Calculations with PBEsol in Quantum ESPRESSO 7.5 give the ionisation energy, surface energy and band gap of 21 films with (11-20) faces that contain selenium, collected in the table below.

| crystal | crystal structure | film | ionisation energy (eV) | surface energy (J/m²) | band gap (eV) |
|---|---|---|---|---|---|
| Cd5Te4Se(11-20) | R3m | 9.1 Å | 5.34 | 0.256 | 1.35 |
| Zn5TeSe2S2(11-20) | R3m | 6.0 Å | 5.66 | 0.376 | 2.09 |
| Zn3Cd2SeS4(11-20) | R3m | 5.9 Å | 5.87 | 0.453 | 1.94 |
| Tl3AsSe3(11-20) | R3m | 9.7 Å | 4.66 | 0.259 | 1.04 |
| Ge4SnTe4Se(11-20) | R3m | 8.4 Å | 4.64 | 0.341 | 0.53 |
| Ge5Te2Se2S(11-20) | R3m | 6.0 Å | 4.84 | 0.424 | 0.53 |
| ZnBe3Se2S2(11-20) | R3m | 7.2 Å | 5.96 | 0.435 | 2.46 |
| Pb3TeSeS(11-20) | P3m1 | 10.9 Å | 4.60 | 0.440 | 0.59 |
| Zn2TeSe(11-20) | R3m | 4.1 Å | 5.57 | 0.275 | 2.40 |
| Zn4CdSeS4(11-20) | R3m | 5.8 Å | 5.89 | 0.480 | 2.12 |
| MgGeSe3(11-20) | R3c | 13.2 Å | 5.93 | 0.259 | 0.55 |
| CdSe(11-20) | wurtzite | 10.8 Å | 5.76 | 0.306 | 1.37 |
| SnPbTeSe(11-20) | R3m | 6.6 Å | 4.43 | 0.453 | 0.34 |
| Ge2TeSe(11-20) | R3m | 8.1 Å | 4.73 | 0.320 | 0.57 |
| Pb5Se2S3(11-20) | R-3m | 8.5 Å | 4.65 | 0.360 | 1.15 |
| CdPbTeSe(11-20) | R3m | 6.4 Å | 4.95 | 0.305 | 1.58 |
| Pb5SeS4(11-20) | R-3m | 8.4 Å | 4.62 | 0.360 | 1.20 |
| Zn5SeS4(11-20) | R3m | 5.7 Å | 6.03 | 0.505 | 2.50 |
| Cd3HgTe3Se(11-20) | R3m | 6.8 Å | 5.23 | 0.262 | 1.25 |
| ZnHgSeS(11-20) | R3m | 8.1 Å | 5.69 | 0.295 | 1.18 |
| Hg5Te3Se2(11-20) | R3m | 9.0 Å | 5.03 | 0.149 | 0.56 |

Whatever connection there may be between band gap and surface energy, it does not show up in these numbers. The 3 crystals that contain mercury have a mean surface energy of 0.235 J/m², the others one of 0.367 J/m².